I computed the basal-plane product of resistivity and mean free path, density and c-axis Drude plasma energy for 14 crystals that contain germanium with PBEsol, using VASP 6.6.1, and collect the results in the following table.

\begin{tabular}{lrrrr}
\hline
crystal & structure & basal-plane product of resistivity and mean free path (×10⁻¹⁶ Ω m²) & density (g/cm³) & c-axis Drude plasma energy (eV) \\
\hline
IrRuGePb & P4mm & 12.67 & 14.690 & 4.6 \\
NbWGe4 & P4/mmm & 15.10 & 10.198 & 2.7 \\
NiPdGe & P4/nmm & 25.81 & 9.902 & 3.2 \\
NiPtGe3 & P3m1 & 8.25 & 9.742 & 6.0 \\
Ta2Si3Ge & P4mm & 12.01 & 9.713 & 4.7 \\
CoWSi2Ge2 & P4/mmm & 15.40 & 9.188 & 3.7 \\
Cu3Ge & I4/mmm & 8.53 & 8.916 & 6.3 \\
LaRu2Ge2 & I4/mmm & 25.12 & 8.815 & 5.5 \\
NbGeSb & P4/nmm & 39.19 & 8.521 & 2.2 \\
Nb2Ge & CdI2 type & 10.98 & 8.045 & 5.5 \\
MoSiGe & P4/nmm & 60.22 & 7.734 & 2.6 \\
Ge2SnPb & R3m & 79.15 & 6.509 & 2.2 \\
Ge2O & CdI2 type & 6.77 & 6.335 & 7.1 \\
CaSi2Ge2 & P-3m1 & 17.85 & 3.868 & 3.4 \\
\hline
\end{tabular}

Crystals with a larger basal-plane product of resistivity and mean free path mostly have a lower c-axis Drude plasma energy. The tendency does not hold for LaRu2Ge2 and NbWGe4: although the basal-plane product of resistivity and mean free path of LaRu2Ge2 (25.12 ×10⁻¹⁶ Ω m²) is larger than that of NbWGe4 (15.10 ×10⁻¹⁶ Ω m²), the c-axis Drude plasma energy of LaRu2Ge2 (5.5 eV) is higher than that of NbWGe4 (2.7 eV). In this table Ge2SnPb has the largest basal-plane product of resistivity and mean free path, 79.15 ×10⁻¹⁶ Ω m², and Ge2O the smallest, 6.77 ×10⁻¹⁶ Ω m².